## Table of mean nearest-neighbour distance, maximum zone-centre phonon frequency without LO shift and density for crystals that contain zirconium

The table below gives the mean nearest-neighbour distance, maximum zone-centre phonon frequency without LO shift and density of 8 crystals that contain zirconium, calculated with r2SCAN+D3(BJ)-ATM in the unnamed code. One column is not a result of the calculations at all: the mean atomic mass is given by the formula.

```
crystal                    mean nearest-neighbour distance (Å)  max. phonon at Γ, no LO shift (cm⁻¹)  mean atomic mass (u)  density (g/cm³)
ZrHfO4 (I-4m2)                                           2.063                                641.42                 55.62              6.5
BaZrO3 (cubic perovskite)                                2.272                                503.08                 55.31              6.2
Zr3Ge3N8 (Imm2)                                          1.961                                881.56                 43.12              5.9
NaLaZr2O6 (Amm2)                                         2.133                                774.35                 44.03              5.2
ZrHf2S6 (C2/m)                                           2.544                                338.35                 71.17              5.2
Zr2SiGeO8 (I-4m2)                                        1.756                                980.03                 34.26              5.0
ZrTi3O8 (Cmmm)                                           1.964                                810.77                 30.23              4.6
ZrSn3S8 (R-3m)                                           2.572                                336.71                 58.65              4.2
```

In most cases, going to a crystal with a larger mean nearest-neighbour distance brings a lower maximum zone-centre phonon frequency without LO shift. A counterexample is NaLaZr2O6, which has a larger mean nearest-neighbour distance than ZrHfO4 (2.133 Å against 2.063 Å) and still a maximum zone-centre phonon frequency without LO shift that is higher (774.35 cm⁻¹ against 641.42 cm⁻¹). Among the crystals that contain oxygen, of which there are 5, the maximum zone-centre phonon frequency without LO shift averages 741.93 cm⁻¹. The rest of the table averages 518.87 cm⁻¹. The highest maximum zone-centre phonon frequency without LO shift in the table belongs to Zr2SiGeO8, at 980.03 cm⁻¹, and the lowest to ZrSn3S8, at 336.71 cm⁻¹.